This table covers 6 crystals of the Cu3Au type. Their Young's modulus, elastic constant C44 and lattice parameter a come from r2SCAN+SOC calculations run in the unnamed plane-wave code.

```
crystal,Young's modulus (GPa),C44 (GPa),a (Å)
LuIn3,71.75,27.47,4.5573
LaIn3,77.83,32.35,4.7653
LaPd3,127.04,49.95,4.2011
TiPd3,240.58,118.16,3.8931
ZrIr3,410.06,209.62,3.9553
TaIr3,555.64,271.63,3.8978
```

Ranking the table by the elastic constant C44 gives the same sequence as ranking it by the Young's modulus. At 271.63 GPa, the elastic constant C44 of TaIr3 is the highest in the set, and at 27.47 GPa, that of LuIn3 is the lowest.